# Values of density of states near the Fermi level and maximum atomic spin moment calculated for crystals of three elements

Listed below are the density of states near the Fermi level and maximum atomic spin moment of 10 crystals of three elements, as calculated with r2SCAN using VASP 6.6.1. Structural relaxation was carried out with PBE+D3(BJ) before the calculations reported here.

\begin{tabular}{lrr}
\hline
crystal & DOS within 0.2 eV of the Fermi level (states/eV per atom) & max. spin moment of an atom (μB) \\
\hline
ReTeS (P-6m2) & 0.84 & 0.755 \\
VReSe4 (P-6m2) & 0.55 & 0.854 \\
NiRuCl6 (C2) & 0.28 & 1.482 \\
VInTe4 (P-6m2) & 0.61 & 1.884 \\
VSnS4 (P2/m) & 0.46 & 1.197 \\
VSbSe4 (P-6m2) & 0.32 & 1.237 \\
TaFeS4 (P-6m2) & 0.57 & 2.080 \\
VSbTe4 (P-6m2) & 0.39 & 1.334 \\
VBiS4 (P-6m2) & 0.51 & 1.179 \\
NiIrCl6 (C2) & 0.58 & 1.439 \\
\hline
\end{tabular}

The highest density of states near the Fermi level in the table is found for ReTeS, at 0.84 states/eV per atom, and the lowest for NiRuCl6, at 0.28 states/eV per atom. Within this set, the densities of states near the Fermi level and maximum atomic spin moments show no evident correlation. The 3 crystals that contain tellurium have a mean density of states near the Fermi level of 0.61 states/eV per atom, whereas the mean for the remaining crystals is 0.47 states/eV per atom. A similar density of states near the Fermi level does not imply a similar maximum atomic spin moment, as the comparison of TaFeS4 (0.57 states/eV per atom, 2.080 μB) with NiIrCl6 (0.58 states/eV per atom, 1.439 μB) shows.